### Elastic constant C44, elastic constant C12 and Debye temperature in crystals of two elements

This table gives calculated values of the elastic constant C44, elastic constant C12 and Debye temperature for 12 crystals of two elements. The calculations were carried out with MACE-MPA-0 in MACE.

```
crystal,structure,C44 (GPa),C12 (GPa),elastic Debye temperature (K)
Nb3W5,Im-3m,85.54,198.03,354.45
HfC,rock salt,200.57,146.48,571.30
NiAu3,Cu3Au type,46.64,123.98,190.96
Fe4Ni,R-3m,66.77,120.24,453.99
MgO,zinc blende,82.42,96.89,624.36
AlPd8,I4/mmm,78.48,88.35,280.30
Ge7C,P-43m,37.50,65.19,285.02
FeCu,P4/mmm,97.54,59.81,372.57
MgSe,zinc blende,26.67,42.09,272.57
SiGe3,P-4m2,54.44,31.04,362.72
Ge3Sn,P-4m2,33.54,30.67,244.40
SnTe,rock salt,11.72,8.01,188.69
```

In general, the Debye temperature is higher where the elastic constant C44 is higher, with some exceptions. A case that does not fit is that of Nb3W5 and Fe4Ni. The elastic constant C44 is 85.54 GPa for Nb3W5 and 66.77 GPa for Fe4Ni, and the Debye temperature is 354.45 K and 453.99 K, so the crystal with the higher elastic constant C44 here has the lower Debye temperature.